# Crystals of space group C222 that contain arsenic and their calculated lattice parameter c and estimated Vickers hardness

For 6 crystals of space group C222 that contain arsenic, the lattice parameter c and estimated Vickers hardness were calculated with PBEsol using the unnamed plane-wave code, and the results are collected in the table below.

| crystal | c (Å) | estimated Vickers hardness (GPa) |
|---|---|---|
| AlGa2In3As6 | 5.90 | 4.92 |
| AlGa3In2As6 | 5.82 | 5.37 |
| In6SbAsP4 | 6.02 | 4.20 |
| Al2Ga3InAs6 | 5.74 | 5.78 |
| Al2Ga4As5P | 5.63 | 6.52 |
| Al5InAs6 | 5.74 | 5.58 |

As a general tendency, rather than a rule, the crystals with a larger lattice parameter c are those with a lower estimated Vickers hardness. The lattice parameter c ranges from 5.63 Å for Al2Ga4As5P to 6.02 Å for In6SbAsP4.